# Point defects in crystals that contain niobium: calculated density of states near the Fermi level and defect formation energy

This table gives density of states near the Fermi level and defect formation energy for 11 point defects in crystals that contain niobium. The values are not measured. They were calculated with PBE, using GPAW 26.7.0.

| crystal | crystal structure | defect | DOS within 0.4 eV of the Fermi level (states/eV per atom) | defect formation energy (eV) |
|---|---|---|---|---|
| NbSe2 | – | Se-on-Nb antisite, sheet, cell of 36 atoms | 0.51 | 1.0 |
| TaNbGa6 | C2/m | Ga vacancy (next to 8 Ga, 3 Nb and 1 Ta), cell of 23 atoms | 0.32 | 1.1 |
| NbRu6Mo | P4/mmm | C interstitial, +2% biaxial strain in the (001) plane, cell of 33 atoms | 0.93 | −0.9 |
| NbW2Mo2 | I4mm | Nb vacancy, cell of 24 atoms | 0.63 | 4.4 |
| Zr3NbC4 | R-3m | Nb-on-Zr antisite (site 2 of 2), cell of 32 atoms | 0.26 | 0.5 |
| Ta2NbC3 | I4/mmm | C interstitial, cell of 31 atoms | 0.34 | 5.1 |
| TaNb3C4 | Pm-3m | Nb vacancy, cell of 31 atoms | 0.34 | 4.6 |
| NbPd2MoSi2 | Pmn2_1 | Si vacancy (next to 2 Mo, 3 Nb and 4 Pd), cell of 23 atoms | 0.59 | 2.4 |
| NbMoN2 | P3m1 | N vacancy (site 1 of 4), cell of 31 atoms | 0.37 | 1.5 |
| Nb4CoP | P4/mcc | Co vacancy, cell of 23 atoms | 0.97 | 2.8 |
| NbSnS2 | P6_3/mmc | Nb vacancy, cell of 31 atoms | 0.46 | 5.1 |

Knowing the defect formation energy of a crystal in this table does not tell us much about its density of states near the Fermi level.

Defect energies in this section are for neutral defects, with atoms exchanged with the pure elements.